Here we look at 16 crystals of space group I4/mmm. The table shows their maximum zone-centre phonon frequency without LO shift and formation energy. We calculated these values with PBEsol, using VASP 6.6.1.

```
crystal,"max. phonon at Γ, no LO shift (cm⁻¹)",formation energy (eV/atom)
Re2Pb,200.7,0.6029
MoAs2,223.2,-0.0380
TiW2,267.6,-0.0596
Hf2Zn,168.3,-0.1789
TaGe2,227.3,-0.2700
VAl3,391.9,-0.2867
Sr2ZnAs2,326.6,-0.8182
ScNi2Si2,474.3,-0.8576
Sc2GaInN4,520.9,-0.9727
ZrHf2C3,617.5,-0.9970
K6SeS2,203.1,-1.0756
Hf4CN2,661.3,-1.4551
Ca4Sb2O,345.8,-1.6824
Sr2WO4,732.8,-2.5779
Ca2NbO4,687.0,-2.8807
Na2MgF4,586.0,-3.0566
```

The formation energy is highest for Re2Pb. Its value is 0.6029 eV/atom. The formation energy is lowest for Na2MgF4. Its value is -3.0566 eV/atom. The formation energy and the maximum zone-centre phonon frequency without LO shift tend to move in opposite directions. Where the formation energy is higher, the maximum zone-centre phonon frequency without LO shift is usually lower. A few crystals may not follow this. Not every crystal follows this trend. Compare VAl3 with K6SeS2. VAl3 has the higher formation energy of the two, -0.2867 eV/atom against -1.0756 eV/atom. Yet its maximum zone-centre phonon frequency without LO shift is higher, 391.9 cm⁻¹ against 203.1 cm⁻¹. Some crystals contain oxygen. There are 3 of them. On average, their formation energy is -2.3803 eV/atom. For the others, the average is -0.7279 eV/atom.